Computed maximum shift of a host atom, maximum gap near the Fermi level and outward shift of the neighbours for point defects in crystals that contain selenium

The table lists maximum shift of a host atom, maximum gap near the Fermi level and outward shift of the neighbours for 12 point defects in crystals that contain selenium, all computed with PBEsol in VASP.

<table>
<tr><th>crystal</th><th>crystal structure</th><th>defect</th><th>max. shift of a host atom (Å)</th><th>max. gap near the Fermi level (eV)</th><th>mean outward shift of neighbours (Å)</th></tr>
<tr><td>PtSe2</td><td>–</td><td>Pt-on-Se antisite, sheet, cell of 36 atoms</td><td>0.04</td><td>1.392</td><td>0.0</td></tr>
<tr><td>Cd6TeSe3S2</td><td>Pm</td><td>S-on-Se antisite (site 3 of 3), cell of 24 atoms</td><td>0.10</td><td>0.287</td><td>-0.1</td></tr>
<tr><td>SrLi4Se2I2</td><td>P4/mmm</td><td>Se vacancy, cell of 35 atoms</td><td>0.22</td><td>1.510</td><td>-0.1</td></tr>
<tr><td>K2Se</td><td>I4/mmm</td><td>Se vacancy, +1.5% biaxial strain in the (001) plane, cell of 23 atoms</td><td>0.11</td><td>1.401</td><td>0.1</td></tr>
<tr><td>CsSb2Se4</td><td>P-1</td><td>Se-on-Sb antisite (3-fold site), cell of 28 atoms</td><td>0.76</td><td>0.484</td><td>0.0</td></tr>
<tr><td>Sb2TeSe2</td><td>–</td><td>Sb-on-Se antisite, sheet, cell of 35 atoms</td><td>0.13</td><td>0.677</td><td>-0.1</td></tr>
<tr><td>Zn2TeSe</td><td>R3m</td><td>Te-on-Se antisite, cell of 28 atoms</td><td>0.15</td><td>0.664</td><td>0.1</td></tr>
<tr><td>Cd2SeS</td><td>R3m</td><td>S-on-Se antisite (site 2 of 2), cell of 32 atoms</td><td>0.09</td><td>0.582</td><td>-0.1</td></tr>
<tr><td>Mo4Se7S</td><td>–</td><td>Se vacancy (site 1 of 3), sheet, cell of 35 atoms</td><td>0.10</td><td>1.103</td><td>0.0</td></tr>
<tr><td>ScBiTe2Se</td><td>–</td><td>Bi vacancy, sheet, cell of 19 atoms</td><td>0.70</td><td>0.625</td><td>0.0</td></tr>
<tr><td>ZnBeSe2</td><td>P3m1</td><td>Be-on-Zn antisite, cell of 36 atoms</td><td>0.16</td><td>2.282</td><td>-0.2</td></tr>
<tr><td>SrMgSe2</td><td>R-3m</td><td>Se vacancy, −1.5% biaxial strain in the (0001) plane, cell of 27 atoms</td><td>0.07</td><td>1.138</td><td>-0.1</td></tr>
</table>

There is no clear relation between the maximum gap near the Fermi level and the outward shift of the neighbours in this table. The maximum gap near the Fermi level of the Sb-on-Se antisite in Sb2TeSe2 and the Te-on-Se antisite in Zn2TeSe is nearly the same, 0.677 eV vs 0.664 eV, while the outward shift of the neighbours is -0.1 Å vs 0.1 Å.